The table below lists the band gap and density of 8 crystals that contain oxygen, calculated with PBE in VASP.

```
crystal            structure  band gap (eV)  density (g/cm³)
GaInO3      cubic perovskite          0.000              6.8
NaLiGe4O6              P-3m1          0.000              4.3
Sc2Al3BiO9              Cmmm          1.856              5.7
KNaTaNbO6                 R3          2.271              5.5
HfSnPb2O6              Fm-3m          2.515              9.5
ZnH2SeO5                C2/c          2.707              3.7
LaMgScO4                I4mm          2.777              5.1
HfSiO4                    Pc          4.147              7.5
```

No clear relation between the density and the band gap can be seen in this table. At the two ends of the range in density are ZnH2SeO5, with 3.7 g/cm³, and HfSnPb2O6, with 9.5 g/cm³.